Listed below are the band gaps of 14 crystals that contain aluminium, as calculated with SCAN in VASP. The geometries come from an earlier relaxation with PBEsol. Of the listed quantities, only the mean atomic mass is not a calculated result, since the formula fixes it.

```
crystal              band gap (eV)  mean atomic mass (u)
Al4Ni3Cu2Pt (P3m1)             0.0                  60.6
Al8Co3Cu3Pt2 (Pmm2)            0.0                  60.8
Zr4Al2CN (P-3m1)               0.0                  55.6
V2Al5 (P4/mbm)                 0.0                  33.8
Al4Sb3P (Amm2)                 0.6                  63.0
Al4Sb2AsP (Pm)                 1.1                  57.2
Al3In2As3P2 (R3m)              1.3                  59.7
Al4AsP3 (R3m)                  1.6                  34.5
AlFeBi2O6 (R3)                 1.7                  59.7
AlGa5P6 (P31m)                 1.8                  46.8
Al3InN4 (Pm-3m)                2.6                  31.5
ScAl7N8 (Cm)                   4.6                  21.6
AlN (wurtzite)                 4.8                  20.5
MgAl2O4 (Imma)                 5.5                  20.3
```

As a tendency, mean atomic mass drops as band gap grows. Entries with a larger band gap generally show a lower mean atomic mass. Against this tendency, AlFeBi2O6 has a larger band gap than V2Al5 (1.7 eV against 0.0 eV) but a higher mean atomic mass (59.7 u against 33.8 u). For the crystals that contain nitrogen, 4 in number, the mean band gap is 3.0 eV. The rest come to 1.4 eV.